### Mean nearest-neighbour distances of crystals of four elements

The table lists the mean nearest-neighbour distances of 13 crystals of four elements, calculated with PET-MAD-S 1.6 in UPET. Unlike the other columns, the mean atomic mass is fixed by the chemical formula.

```
crystal	mean atomic mass (u)	mean nearest-neighbour distance (Å)
Al2AsPO8 (I-4)	24.0	1.625
NaLiNb2O6 (R3)	31.2	1.947
BaSrLi2F6 (P4/mmm)	35.3	2.093
Ti4Ge2SnC3 (P3m1)	49.1	2.134
Ba3SrTa2O9 (P-3m1)	67.0	2.184
HfWCN (Pmn2_1)	97.1	2.210
Zr2Hf2AsC3 (R-3m)	81.3	2.353
Ta2NbWS8 (P-1)	74.6	2.414
BeCdHgSe3 (P3m1)	93.2	2.442
Cd4GeSn3As8 (C2)	92.4	2.576
Cd5TeSeS3 (Imm2)	86.5	2.596
Zr2Hf2CuAu (C2/m)	133.3	2.891
Pb6Te3SeS2 (Cm)	147.4	3.019
```

Highest value of mean nearest-neighbour distance: Pb6Te3SeS2, 3.019 Å. Lowest value: Al2AsPO8, 1.625 Å. The mean nearest-neighbour distance and the mean atomic mass tend to rise together. An exception: Cd5TeSeS3, with a larger mean nearest-neighbour distance than HfWCN (2.596 Å against 2.210 Å), has a mean atomic mass of 86.5 u, which is lower than the 97.1 u of HfWCN.